**Crystals of space group F-43m: lattice parameter a, density and density of states near the Fermi level**

Using GPAW 26.7.0 at the PBE level, we calculated the lattice parameter a, density and density of states near the Fermi level of 8 crystals of space group F-43m. The values are listed below. The mean atomic mass is determined by the formula and does not depend on the calculations.

```
crystal,a (Å),density (g/cm³),DOS within 0.2 eV of the Fermi level (states/eV per atom),mean atomic mass (u)
LiMgPdSn,6.516,6.2,0.28,64.1
BaSrHfNbO6,8.272,7.0,0.23,59.2
TiNiCu2,5.885,7.6,0.90,58.4
YCu4Au,7.159,9.8,0.57,90.0
ZrHfMo4,7.587,9.9,0.55,108.9
TiPd5,7.290,9.9,0.78,96.7
TiCu2Au,6.179,10.5,0.84,93.0
MnCoCuPb,6.227,10.6,0.89,96.2
```

There is a general tendency for the density of states near the Fermi level to fall as the lattice parameter a rises: a larger lattice parameter a mostly goes with a lower density of states near the Fermi level. The trend does not hold everywhere. Compare TiPd5 and LiMgPdSn, with a lattice parameter a of 7.290 Å and 6.516 Å respectively. Although TiPd5 has the larger lattice parameter a, its density of states near the Fermi level of 0.78 states/eV per atom is higher than the 0.28 states/eV per atom found for LiMgPdSn. TiNiCu2 has the highest density of states near the Fermi level in the table, at 0.90 states/eV per atom, whereas the lowest density of states near the Fermi level belongs to BaSrHfNbO6, at 0.23 states/eV per atom. The mean density of states near the Fermi level is 0.80 states/eV per atom among the 4 crystals that contain copper and 0.46 states/eV per atom among the remainder.